Calculated ionisation energy, mean nearest-neighbour distance, surface energy and band gap of films with (010) faces

The values below are calculated, not measured. They give the ionisation energy, mean nearest-neighbour distance, surface energy and band gap of 11 films with (010) faces, from PBEsol runs in the unnamed plane-wave code.

| crystal | crystal structure | film | ionisation energy (eV) | mean nearest-neighbour distance (Å) | surface energy (J/m²) | band gap (eV) |
|---|---|---|---|---|---|---|
| Mg2Zn2CdTe5(010) | Imm2 | 4.4 Å | 5.563 | 2.64 | 0.282 | 2.1 |
| BaZnF4(010) | Cmc2_1 | 21.8 Å | 7.257 | 2.10 | 0.295 | 4.6 |
| MgHgS2(010) | Cm | 4.1 Å | 6.135 | 2.40 | 0.362 | 2.2 |
| PdS2(010) | Pbca | 5.6 Å | 5.564 | 2.15 | 0.408 | 0.7 |
| SrAgBiSe3(010) | P2_1/m | 8.4 Å | 5.183 | 2.71 | 0.521 | 1.3 |
| In5Sb2AsP2(010) | Cm | 6.5 Å | 4.900 | 2.61 | 0.557 | 0.3 |
| AlGa4As4P(010) | Cm | 6.0 Å | 5.160 | 2.40 | 0.793 | 0.2 |
| CaAgSb(010) | Pnma | 6.8 Å | 4.205 | 2.89 | 0.843 | 0.4 |
| Al2In2PN3(010) | Cm | 7.0 Å | 5.477 | 1.96 | 1.033 | 1.1 |
| ZrO2(010) | Pca2_1 | 5.1 Å | 7.254 | 2.01 | 1.599 | 3.3 |
| SrTaNO2(010) | Pmc2_1 | 11.5 Å | 5.529 | 2.03 | 1.834 | 1.9 |

BaZnF4(010) has the highest ionisation energy in the table, 7.257 eV. CaAgSb(010) has the lowest, 4.205 eV. As a rule, the band gap is larger where the ionisation energy is higher. The rule does not always hold. SrAgBiSe3(010) and PdS2(010) are a counterexample. With 5.564 eV against 5.183 eV, PdS2(010) has the higher ionisation energy. But its band gap is smaller: 0.7 eV, against 1.3 eV for SrAgBiSe3(010). A further case does not fit either. For AlGa4As4P(010) the ionisation energy is 5.160 eV, and for CaAgSb(010) it is 4.205 eV. The ionisation energy of AlGa4As4P(010) is therefore higher. Its band gap, however, is smaller: 0.2 eV for AlGa4As4P(010) and 0.4 eV for CaAgSb(010).